We begin with a table of 13 films with (10-10) faces, giving the surface energy, work function and mean nearest-neighbour distance of each as calculated with PBEsol in the program GPAW 26.7.0.

| crystal | crystal structure | film | surface energy (J/m²) | work function (eV) | mean nearest-neighbour distance (Å) |
|---|---|---|---|---|---|
| Hf2TiC3(10-10) | P-3m1 | 11.1 Å | 4.17 | 3.63 | 2.147 |
| NbW2(10-10) | CdI2 type | 7.8 Å | 3.67 | 4.36 | 2.589 |
| V2C(10-10) | CdI2 type | 12.4 Å | 3.55 | 3.29 | 1.992 |
| TaC(10-10) | P6_3mc | 5.9 Å | 2.23 | 4.85 | 2.021 |
| AuPt(10-10) | R-3m | 5.7 Å | 1.64 | 5.55 | 2.712 |
| HfSi(10-10) | NiAs type | 12.8 Å | 1.51 | 4.52 | 2.664 |
| AlCu(10-10) | R-3m | 4.0 Å | 1.31 | 4.52 | 2.478 |
| PtSn(10-10) | NiAs type | 3.6 Å | 1.10 | 4.51 | 2.638 |
| CaAs(10-10) | P-62m | 11.3 Å | 0.93 | 3.17 | 2.786 |
| MnBi(10-10) | NiAs type | 14.6 Å | 0.85 | 4.37 | 2.776 |
| LiTiS2(10-10) | P-3m1 | 11.7 Å | 0.68 | 4.60 | 2.398 |
| Sn3Te2Se(10-10) | P-3m1 | 3.8 Å | 0.55 | 4.32 | 2.844 |
| GeTe(10-10) | NiAs type | 18.4 Å | 0.35 | 4.44 | 2.881 |

As a general tendency, where the mean nearest-neighbour distance is larger, the surface energy is lower. Compare AuPt(10-10) with LiTiS2(10-10). The mean nearest-neighbour distance of AuPt(10-10) is larger (2.712 Å against 2.398 Å), while its surface energy is higher (1.64 J/m² against 0.68 J/m²). Looking down the surface energy column, the values run from 0.35 J/m² for GeTe(10-10) up to 4.17 J/m² for Hf2TiC3(10-10).